Maximum gap near the Fermi level, change in volume per atom and distance to the site's neighbours of point defects in crystals that contain silicon

For 7 point defects in crystals that contain silicon, the table gives the maximum gap near the Fermi level, change in volume per atom and distance to the site's neighbours as calculated with PBEsol in the unnamed code.

```
crystal,crystal structure,defect,max. gap near the Fermi level (eV),change in volume (%),mean distance to neighbours (Å)
MgSiN2,Pna2_1,12.5% Se,1.93,11.87,2.38
Mg2SiO4,P-3m1,25% Na,4.71,4.29,2.27
BaCuSi2P3,P2_1/m,"Pb-doped, cell of 28 atoms",0.20,3.78,2.63
SiO2,Ibam,"Se-doped, cell of 54 atoms",4.20,3.72,2.22
SrSiO3,cubic perovskite,"H-doped, cell of 40 atoms",2.42,1.64,1.94
TiSiC2,R3m,"Al-doped, −1% biaxial strain in the (0001) plane, cell of 64 atoms",1.14,0.15,2.02
Y2Si2O7,C2/m,25% Sc,4.80,-3.25,2.13
```

The distance to the site's neighbours ranges from 1.94 Å for H-doped SrSiO3 to 2.63 Å for Pb-doped BaCuSi2P3. A larger distance to the site's neighbours mostly goes with a larger change in volume per atom in this table. The tendency does not hold for Y2Si2O7 with 25% Sc and H-doped SrSiO3: Y2Si2O7 with 25% Sc has the larger distance to the site's neighbours, 2.13 Å against 1.94 Å, but a smaller change in volume per atom, -3.25 % against 1.64 %. A mean distance to the site's neighbours of 2.14 Å is found for the 4 crystals that contain oxygen, and one of 2.34 Å for the others.